Table of maximum atomic spin moment, formation energy and band gap on the k-point mesh for crystals that contain silver

For this table I ran VASP 6.6.1 with PBE+U on 17 crystals that contain silver and took their maximum atomic spin moment, formation energy and band gap on the k-point mesh from the output. Gaps under 0.1 eV are given as zero.

```
crystal,max. spin moment of an atom (μB),formation energy (eV/atom),gap on the k-point mesh (eV)
Cr3CoAg3O8 (C2/m),2.9,-1.543,0.66
GdMg2Ag9 (P6_3/mmc),7.0,-0.107,0.00
Gd3Ag4Pb4 (C2/m),7.0,-0.296,0.00
Eu2AgGe3 (Fddd),6.8,-0.529,0.00
CrTl2AgF6 (Fm-3m),2.9,-2.325,2.46
Mn2Ag2TeO6 (C2/m),4.6,-1.434,0.67
Gd3ZnGa8Ag2 (Immm),7.0,-0.441,0.00
Ti2V6AgO13 (P1),2.5,-2.564,0.91
NiAgF4 (P2_1/c),1.8,-1.869,0.13
TiMn2Ag6F18 (P-3m1),3.3,-2.214,0.72
Ba2Fe3AgO6 (Fmmm),3.7,-1.820,1.19
KCrAgO3 (Cmcm),2.1,-1.500,0.23
Ni3AgO4 (Fm-3m),1.6,-0.592,0.00
MnFe3Ag3O8 (R-3m),4.3,-1.263,0.92
GdAg6Ge4 (Amm2),6.9,-0.018,0.00
MnAgSi3O8 (Pc),3.9,-2.602,0.69
Cr7AgO12 (Im-3),3.0,-1.937,0.00
```

Where the formation energy is higher, the band gap on the k-point mesh is mostly smaller. MnFe3Ag3O8 and Cr7AgO12 don't fit the trend. Although MnFe3Ag3O8 has the higher formation energy (−1.263 eV/atom versus −1.937 eV/atom), its band gap on the k-point mesh is larger: 0.92 eV against 0.00 eV.